The following table summarises the distance to the site's neighbours, density of states near the Fermi level and change in volume per atom of 8 point defects in crystals that contain gold, each calculated with r2SCAN as implemented in GPAW.

| crystal | crystal structure | defect | mean distance to neighbours (Å) | DOS within 0.4 eV of the Fermi level (states/eV per atom) | change in volume (%) |
|---|---|---|---|---|---|
| Cu5AuSn2 | Amm2 | 25% As | 2.7667 | 0.27 | -1.63 |
| MgAu2 | I4/mmm | 20% Zn | 2.8290 | 0.27 | -1.22 |
| KIn6Au4 | P-6m2 | 16.7% Cd | 2.9000 | 0.32 | -0.37 |
| Au5Sn | R32 | 20% Pd | 2.9376 | 0.32 | -2.99 |
| In2Au2BiSb | P-4m2 | 25% Sn | 2.8520 | 0.40 | 0.83 |
| AuSb2 | Pa-3 | 12.5% Bi | 2.8902 | 0.40 | 1.40 |
| TiAu4 | I4/m | 25% V | 2.8892 | 0.47 | 0.14 |
| Ti2CuAu | P4mm | 25% Zr | 2.9816 | 0.55 | 5.13 |

Looking down the table, one sees that the change in volume per atom mostly follows the density of states near the Fermi level: crystals with a higher density of states near the Fermi level usually have a larger change in volume per atom. A comparison of Au5Sn with 20% Pd with MgAu2 with 20% Zn runs against this tendency: Au5Sn with 20% Pd has a higher density of states near the Fermi level (0.32 states/eV per atom against 0.27 states/eV per atom), and yet its change in volume per atom, -2.99 %, is smaller than the -1.22 % of MgAu2 with 20% Zn.